Calculations with PET-OMat-S in UPET give the Poisson's ratio and elastic constant C11 of the 10 crystals that contain hafnium listed in the table below. The mean atomic mass needs no calculation of this kind, since the formula determines it.

| crystal | structure | mean atomic mass (u) | Poisson's ratio | C11 (GPa) |
|---|---|---|---|---|
| Zr3Hf | Cu3Au type | 113.0 | 0.334 | 113.0 |
| YHfFe4 | F-43m | 81.8 | 0.258 | 151.3 |
| HfFePdSi2 | I-4m2 | 79.4 | 0.310 | 238.1 |
| Hf2AlN | P6_3/mmc | 99.5 | 0.234 | 277.2 |
| HfTaO4 | P-42_1m | 70.6 | 0.330 | 286.7 |
| HfTa3Al2C2 | P3m1 | 99.9 | 0.239 | 306.3 |
| ZrHfVN3 | P3m1 | 60.4 | 0.262 | 384.4 |
| Hf2Nb3N5 | R-3m | 70.6 | 0.338 | 405.8 |
| HfVCN | R3m | 63.9 | 0.253 | 446.4 |
| HfO2 | fluorite | 70.2 | 0.297 | 559.4 |

As a broad tendency, the crystals with the higher elastic constant C11 are those with the lower mean atomic mass, but the tendency admits exceptions. Compare HfTa3Al2C2 with HfFePdSi2. The elastic constant C11 is 306.3 GPa for HfTa3Al2C2 and 238.1 GPa for HfFePdSi2, so that of HfTa3Al2C2 is higher. Even so, the mean atomic mass of HfTa3Al2C2, 99.9 u, is higher than that of HfFePdSi2, 79.4 u. The highest elastic constant C11 in the table belongs to HfO2 (559.4 GPa), the lowest to Zr3Hf (113.0 GPa).